Band gap and maximum atomic spin moment across crystals that contain nickel

This table covers 6 crystals that contain nickel. Their band gap and maximum atomic spin moment were calculated in GPAW at the LDA level. Prior to these calculations, each structure was relaxed using PBE+D3(BJ).

| crystal | band gap (eV) | max. spin moment of an atom (μB) |
|---|---|---|
| NiIrCl6 (C2) | 0.0 | 0.957 |
| NiRuCl6 (C2) | 0.0 | 0.988 |
| NiI2 (R-3m) | 0.0 | 1.132 |
| NiBr2 (R-3m) | 0.2 | 1.341 |
| TiNiCl6 (R3) | 1.0 | 1.373 |
| NiCl2 (R-3m) | 0.6 | 1.415 |

The largest maximum atomic spin moment in the table belongs to NiCl2 (1.415 μB), the smallest to NiIrCl6 (0.957 μB). Looking across the table, band gap and maximum atomic spin moment mostly move together, a larger band gap usually meaning a larger maximum atomic spin moment. TiNiCl6 runs against this trend: its band gap is larger than that of NiCl2 (1.0 eV against 0.6 eV), yet its maximum atomic spin moment, at 1.373 μB, is smaller than the 1.415 μB of NiCl2.